## Point defects in crystals that contain silver compared by distance to the site's neighbours, change in volume per atom and density of states near the Fermi level

All values in the table are calculated. They cover the distance to the site's neighbours, change in volume per atom and density of states near the Fermi level of 9 point defects in crystals that contain silver and come from PBE runs in Quantum ESPRESSO.

```
crystal      crystal structure                                           defect  mean distance to neighbours (Å)  change in volume (%)  DOS within 0.4 eV of the Fermi level (states/eV per atom)
ScAg                 CsCl type                       Ta-doped, cell of 32 atoms                            2.931                  −0.9                                                        1.1
Ag                         fcc                                          3.7% Au                            2.938                   0.2                                                        0.3
Ni3Cu2AgSn2               Cmmm                                           25% Zn                            2.779                   1.2                                                        0.4
Ag2F                 CdI2 type                                           25% Na                            2.165                   4.1                                                        0.1
CsAgF3                  I4/mcm                                         16.7% Cl                            2.414                  14.6                                                        0.2
In4CuAg                   I422                       Li-doped, cell of 24 atoms                            2.858                  −0.9                                                        0.4
Sc2TiAgN4                P-6m2                                            25% C                            2.218                   2.1                                                        0.4
TaCo2Ag                 P4/mmm                                          12.5% V                            2.654                  −0.8                                                        0.5
Al2CuAg                   P2/m  25% Ge, +2.4% biaxial strain in the (001) plane                            2.828                   1.4                                                        0.3
```

On the whole, the density of states near the Fermi level is lower where the change in volume per atom is larger. Compare Sc2TiAgN4 with 25% C and Ag with 3.7% Au: 2.1 % against 0.2 % for the change in volume per atom, but 0.4 states/eV per atom against 0.3 states/eV per atom for the density of states near the Fermi level, so the density of states near the Fermi level of Sc2TiAgN4 with 25% C is higher despite its larger change in volume per atom.